### Computed volume per atom, band gap and effective electron mass for a set of crystals of four elements

The following table gives calculated values for the volume per atom, band gap and effective electron mass of 8 crystals of four elements. The calculations were carried out in Quantum ESPRESSO with PBEsol.

```
crystal             volume per atom (Å³)  band gap (eV)  electron mass (mₑ)
BaCaHf2O6 (P4/mmm)                13.895           3.63               0.470
La2CuAgSe4 (Pma2)                 23.411           0.94               0.352
LiIn2AgSe4 (I-4)                  26.505           0.76               0.105
ScGaCu2O4 (C2/m)                  11.761           1.34               0.482
Na6AgAuO2 (Fm-3m)                 19.161           0.69               0.202
CaLiGaP2 (I-4m2)                  17.962           0.44               0.272
Li2ZnCdF6 (R3)                    11.109           3.83               0.527
ZrHfSn2O8 (P-4m2)                 13.993           3.19               0.469
```

In most cases, a crystal whose band gap is larger also has an effective electron mass that is larger. The tendency does not hold for every pair. Compare LiIn2AgSe4 and CaLiGaP2: LiIn2AgSe4 has the larger band gap (0.76 eV against 0.44 eV), while its effective electron mass is smaller (0.105 mₑ against 0.272 mₑ).